## Density, formation energy, band gap and mean nearest-neighbour distance of crystals of three elements

This table collects calculated values for 13 crystals of three elements. The properties shown are density, formation energy, band gap and mean nearest-neighbour distance, and every value comes from revTPSS calculations in VASP.

<table>
<tr><th>crystal</th><th>structure</th><th>density (g/cm³)</th><th>formation energy (eV/atom)</th><th>band gap (eV)</th><th>mean nearest-neighbour distance (Å)</th></tr>
<tr><td>PbZrO3</td><td>cubic perovskite</td><td>7.95</td><td>−2.46</td><td>2.36</td><td>2.2562</td></tr>
<tr><td>TiGe2O6</td><td>C2/c</td><td>4.12</td><td>−2.10</td><td>3.37</td><td>1.7675</td></tr>
<tr><td>TiGe2O6</td><td>C222</td><td>3.00</td><td>−2.05</td><td>4.31</td><td>1.7514</td></tr>
<tr><td>Zr3HfN4</td><td>Pm-3m</td><td>8.87</td><td>−1.86</td><td>0.00</td><td>2.2826</td></tr>
<tr><td>Y2TeS2</td><td>I4_1md</td><td>3.28</td><td>−1.54</td><td>1.74</td><td>2.6857</td></tr>
<tr><td>K3SbBr6</td><td>Fm-3m</td><td>2.88</td><td>−1.35</td><td>3.01</td><td>3.1033</td></tr>
<tr><td>TaVN2</td><td>P-6m2</td><td>11.07</td><td>−1.17</td><td>0.00</td><td>2.1275</td></tr>
<tr><td>Na2HCl</td><td>R-3m</td><td>1.84</td><td>−1.03</td><td>4.54</td><td>2.5992</td></tr>
<tr><td>Nb2AlC</td><td>P6_3/mmc</td><td>6.47</td><td>−0.62</td><td>0.00</td><td>2.3473</td></tr>
<tr><td>Cd2SeS</td><td>P4/mmm</td><td>6.45</td><td>−0.50</td><td>0.00</td><td>2.7823</td></tr>
<tr><td>TaNbCo6</td><td>Fm-3m</td><td>11.18</td><td>−0.18</td><td>0.00</td><td>2.5448</td></tr>
<tr><td>Ti3TaW4</td><td>Cmmm</td><td>13.80</td><td>0.01</td><td>0.00</td><td>2.7017</td></tr>
<tr><td>TiSi3Ge4</td><td>P-43m</td><td>3.89</td><td>0.26</td><td>0.36</td><td>2.4375</td></tr>
</table>

It helps to compare groups. Among the 3 crystals that contain oxygen, the band gap averages 3.35 eV, whereas the remaining crystals average 0.96 eV. In this table, a larger band gap mostly comes with a lower density. We should read this as a tendency, since not every pair of crystals follows it. One exception is given by PbZrO3 and Cd2SeS, with values of band gap of 2.36 eV and 0.00 eV and values of density of 7.95 g/cm³ and 6.45 g/cm³. Here the crystal with the larger band gap, PbZrO3, has the higher density.